**Table of band gap, electron affinity and mean nearest-neighbour distance for films with (100) faces**

I calculated the band gap, electron affinity and mean nearest-neighbour distance of 9 films with (100) faces with PBE, using VASP, and collected the results in the following table.

| crystal | crystal structure | film | band gap (eV) | electron affinity (eV) | mean nearest-neighbour distance (Å) |
|---|---|---|---|---|---|
| AlGa2P3(100) | Cmc2_1 | 11.6 Å | 1.7 | 3.8 | 2.352 |
| Pb5Se2S3(100) | Imm2 | 4.3 Å | 1.7 | 3.1 | 2.755 |
| TaNbO5(100) | Pmn2_1 | 7.7 Å | 2.5 | 4.0 | 1.866 |
| AlGa4P5(100) | I-4 | 13.1 Å | 1.2 | 3.4 | 2.383 |
| CdHg4Te5(100) | I-4m2 | 7.1 Å | 0.7 | 4.2 | 2.828 |
| Cd5Te2S3(100) | I-4m2 | 4.4 Å | 1.4 | 3.9 | 2.577 |
| Sc5InN6(100) | C2/m | 20.5 Å | 0.2 | 3.6 | 2.233 |
| Zn3Cd2TeSe4(100) | Imm2 | 8.5 Å | 1.4 | 4.1 | 2.518 |
| Al2Ga3As3P2(100) | Imm2 | 4.0 Å | 1.9 | 3.6 | 2.353 |

CdHg4Te5(100) came out with the largest electron affinity, 4.2 eV, and Pb5Se2S3(100) with the smallest electron affinity, 3.1 eV. Across the table, the mean nearest-neighbour distance did not follow the electron affinity in any clear way. Averaged over the 3 crystals that contain cadmium, the electron affinity was 4.1 eV. For the other crystals it was 3.6 eV.